Computed mean nearest-neighbour distance, basal-plane lattice thermal conductivity at 300 K and density for crystals of space group P6_3/mmc

I calculated the mean nearest-neighbour distance, basal-plane lattice thermal conductivity at 300 K and density of 6 crystals of space group P6_3/mmc with r2SCAN, running VASP, and set out the values in the table below. Unlike the other columns, the mean atomic mass requires no calculation of the kind described here, since it is fixed by the formula.

```
crystal  mean nearest-neighbour distance (Å)  basal-plane lattice thermal conductivity at 300 K (W/(m K))  density (g/cm³)  mean atomic mass (u)
NaBeP                                  2.428                                                           22             2.05                    21
NaBeAs                                 2.508                                                           17             3.19                    36
MoN2                                   1.617                                                          114             7.25                    41
NaBeSb                                 2.713                                                           11             3.68                    51
BaO                                    2.619                                                            6             5.12                    77
NaBeBi                                 2.775                                                            8             5.41                    80
```

On the whole, crystals with a higher basal-plane lattice thermal conductivity at 300 K have a smaller mean nearest-neighbour distance, although there are exceptions. A counterexample: NaBeSb (basal-plane lattice thermal conductivity at 300 K 11 W/(m K), mean nearest-neighbour distance 2.713 Å) and BaO (basal-plane lattice thermal conductivity at 300 K 6 W/(m K), mean nearest-neighbour distance 2.619 Å). The basal-plane lattice thermal conductivity at 300 K of NaBeSb is higher, yet its mean nearest-neighbour distance is larger.